## Crystals that contain sodium: minimum direct gap and formation energy

Here we look at 9 crystals that contain sodium. For each one, r2SCAN calculations in the unnamed plane-wave code gave the minimum direct gap and formation energy shown in the table.

| crystal | structure | minimum direct gap (eV) | formation energy (eV/atom) |
|---|---|---|---|
| Na6S5O | P31m | 1.6 | −1.06 |
| NaLiTa2O6 | R32 | 3.6 | −2.89 |
| Na3PO4 | I-42m | 4.7 | −2.33 |
| NaScZn4N4 | P2/m | 1.2 | −0.45 |
| Na5LiS6 | Amm2 | 2.0 | −1.01 |
| KNaSe | half-Heusler | 2.6 | −1.22 |
| KNa2Cl3 | Immm | 5.7 | −2.12 |
| Na3SbSe4 | I-43m | 1.4 | −0.88 |
| Na2La2Sn3O10 | I4/mmm | 2.6 | −2.34 |

Crystals with a higher formation energy mostly have a smaller minimum direct gap. NaLiTa2O6 and KNa2Cl3 break the rule: KNa2Cl3 has a higher formation energy (−2.12 eV/atom against −2.89 eV/atom) and still a larger minimum direct gap (5.7 eV against 3.6 eV).

For Na3PO4 the formation energy is −2.33 eV/atom and the minimum direct gap 4.7 eV. For Na2La2Sn3O10 these are −2.34 eV/atom and 2.6 eV: nearly the same formation energy, clearly different minimum direct gap. The largest minimum direct gap in the table belongs to KNa2Cl3 (5.7 eV), the smallest to NaScZn4N4 (1.2 eV).